Calculated minimum direct gaps of crystals of space group R3 that contain oxygen

Calculations with revPBE, run in SIESTA 5.4.2, supply the minimum direct gaps of the 10 crystals of space group R3 that contain oxygen in the table. A prior relaxation with PBE supplies the crystal structures for these calculations. The mean atomic mass in the table follows from the formula and not from the calculations.

| crystal | minimum direct gap (eV) | mean atomic mass (u) |
|---|---|---|
| AlFe2BiO6 | 0.84 | 44 |
| MgZnSn2O6 | 2.04 | 42 |
| Al3BiO6 | 2.79 | 39 |
| MgZnGe2O6 | 2.96 | 33 |
| NaLiNb2O6 | 3.18 | 31 |
| ScAlGa2O6 | 3.95 | 31 |
| Al3InO6 | 3.66 | 29 |
| Al3GaO6 | 4.68 | 25 |
| MgZnSi2O6 | 4.65 | 24 |
| ScAl3O6 | 5.22 | 22 |

The mean atomic mass and the minimum direct gap mostly move in opposite directions in this table. ScAlGa2O6 and Al3InO6 run against this trend: ScAlGa2O6 has the higher mean atomic mass (31 u against 29 u), yet its minimum direct gap is larger, 3.95 eV against 3.66 eV.

Down one group of the periodic table, with only one element changing, the minimum direct gap falls at each step: MgZnSi2O6 4.65 eV, MgZnGe2O6 2.96 eV, MgZnSn2O6 2.04 eV. The minimum direct gap ranges from 0.84 eV for AlFe2BiO6 to 5.22 eV for ScAl3O6.